Computed bulk modulus and density for crystals of four elements

For this table we took 15 crystals of four elements and ran SevenNet-l3i5 calculations in SevenNet 0.13.0 to get their bulk modulus and density.

```
crystal      structure  bulk modulus (GPa)  density (g/cm³)
Cr3WMo2N6           Cm               267.3             9.20
Al4Co2NiIr        Pmm2               194.1             7.99
LuGa2InO6        P-3m1               167.1             7.23
Ba2TiWO6        P4/mmm               155.6             7.22
CsZr2BiO6       P4/mmm               144.9             6.86
Ag3Bi2SbS6       P-3m1                61.4             6.56
Pb2SbAs3O12       P312               102.5             6.38
Zn2Pb2Se3S          Pm                41.4             6.18
SiGeSn2O8           Pm               202.6             6.06
Cd4SiGeO8         P3m1                93.9             5.67
Cu2SiSnO4        P-3m1               143.4             5.63
KNaCo4Se4         C2/m                39.2             5.27
BaSrCdP2        Cmc2_1                40.5             4.55
Al5GaSb3As3         Pm                57.2             4.05
SrAl2GaAs         P3m1                49.5             3.95
```

Looking down the density column, Cr3WMo2N6 came out on top with 9.20 g/cm³, while SrAl2GaAs was at the other end with 3.95 g/cm³. On the whole, density and bulk modulus moved together here. Where the density was higher, the bulk modulus was mostly higher. CsZr2BiO6 and SiGeSn2O8 were among the cases that broke the trend. With 6.86 g/cm³, CsZr2BiO6 had a density that was higher than the 6.06 g/cm³ of SiGeSn2O8, and still its bulk modulus of 144.9 GPa was lower than the 202.6 GPa of SiGeSn2O8. Among the 3 crystals that contain arsenic, the average density was 4.79 g/cm³, against 6.54 g/cm³ among all the others. With almost equal densities (6.18 g/cm³ for Zn2Pb2Se3S, 6.06 g/cm³ for SiGeSn2O8), the two still differed clearly in bulk modulus, 41.4 GPa against 202.6 GPa.